For 6 crystals of space group P4_2/mmc, we calculated the maximum lasting d-shell moment and maximum instantaneous d-shell moment with PBEsol+DMFT in w2dynamics 1.1.5 on the bands of Quantum ESPRESSO 7.5, and the results are collected in the table below. Structural relaxation had been carried out beforehand with r2SCAN. The DMFT results are for the paramagnetic state at 600 K. Only the mean atomic mass is derived from the formula, not from the calculations.

```
crystal  mean atomic mass (u)  max. lasting moment of a d shell (μB)  max. instantaneous moment of a d shell (μB)
MnO                     35.47                                   4.74                                         4.76
MnAlCo2                 49.95                                   3.30                                         3.51
NiO                     37.35                                   1.80                                         1.86
Ti2AlW                  76.64                                   0.28                                         1.65
AlCoGe                  52.85                                   0.11                                         1.31
AlWMo2                 100.68                                   0.00                                         1.75
```

The maximum instantaneous d-shell moment ranges from 1.31 μB for AlCoGe to 4.76 μB for MnO. There is a clear tendency for the maximum instantaneous d-shell moment to be larger in crystals whose maximum lasting d-shell moment is larger. Exceptions do occur. Ti2AlW has a larger maximum lasting d-shell moment than AlWMo2 (0.28 μB against 0.00 μB), yet its maximum instantaneous d-shell moment is smaller (1.65 μB against 1.75 μB).